Each of the 12 crystals that contain magnesium in the table has been treated with PBE in CP2K 2026.2, and the formation energy and minimum direct gap given there are the results of these calculations.

```
crystal             formation energy (eV/atom)  minimum direct gap (eV)
MgSiP2 (I-42d)                          −0.444                    1.743
MgPb4Te2Se3 (R3m)                       −0.585                    0.547
MgCu2SiS4 (Pmn2_1)                      −0.710                    1.454
Mg3Zn4CdSe8 (Pm)                        −0.876                    1.386
Mg4Te2SeS (P4/mmm)                      −0.971                    1.025
Mg5Te3Se2 (R3m)                         −0.989                    1.713
MgSn5O6 (Cm)                            −1.342                    1.748
MgGeO2 (Pm)                             −1.657                    1.420
Mg4PdO6 (R-3c)                          −1.723                    1.919
Mg3Zn2O5 (Immm)                         −2.122                    2.774
MgZrO3 (R3c)                            −3.082                    4.780
MgHf2O5 (Cmcm)                          −3.345                    5.032
```

The formation energy ranges from −3.345 eV/atom for MgHf2O5 to −0.444 eV/atom for MgSiP2. Broadly speaking, formation energy and minimum direct gap move in opposite directions: the crystals whose formation energy is higher mostly show a smaller minimum direct gap.

The tendency is not without exceptions. Thus MgSiP2 has a higher formation energy than Mg4Te2SeS (−0.444 eV/atom against −0.971 eV/atom), yet its minimum direct gap is larger: 1.743 eV compared with 1.025 eV. A mean formation energy of −2.212 eV/atom holds for the 6 crystals that contain oxygen, and one of −0.762 eV/atom for all other entries.